**Crystals that contain silicon, volume per atom and density**

This table holds the calculated volume per atom and density of 9 crystals that contain silicon. The calculations were done in VASP 6.6.1 at the SOGGA level. Unlike the other columns, the mean atomic mass is simply worked out from the formula.

| crystal | volume per atom (Å³) | mean atomic mass (u) | density (g/cm³) |
|---|---|---|---|
| HfSi (Cmcm) | 16.517 | 103.29 | 10.38 |
| HfTi5Si4 (P4/m) | 15.155 | 53.02 | 5.81 |
| TaSi2 (Fddd) | 14.226 | 79.04 | 9.23 |
| TiTaSi4 (P2/c) | 13.919 | 56.86 | 6.78 |
| Cu2HgSiO4 (Pmn2_1) | 11.713 | 52.47 | 7.44 |
| NiSi (Pnma) | 11.675 | 43.39 | 6.17 |
| CoNiSi2 (P2_1/m) | 11.487 | 43.45 | 6.28 |
| CoNiSi2 (Pmn2_1) | 11.457 | 43.45 | 6.30 |
| CoSi (Pnma) | 11.140 | 43.51 | 6.49 |

The density is highest for HfSi (10.38 g/cm³) and lowest for HfTi5Si4 (5.81 g/cm³). On the whole, a higher mean atomic mass tends to come with a higher density.

An exception: HfTi5Si4 has a mean atomic mass of 53.02 u and CoNiSi2 (Pmn2_1) one of 43.45 u, so the mean atomic mass of HfTi5Si4 is higher. Even so, the density of HfTi5Si4 (5.81 g/cm³) is lower than that of CoNiSi2 (Pmn2_1) (6.30 g/cm³). More room per atom makes HfTi5Si4 the less dense of the two. Its volume per atom is 15.155 Å³, while that of CoNiSi2 (Pmn2_1) is 11.457 Å³, and this more than offsets the heavier atoms of HfTi5Si4. Among the entries, 3 crystals contain nickel. Their density averages 6.25 g/cm³, and that of the other crystals 7.69 g/cm³.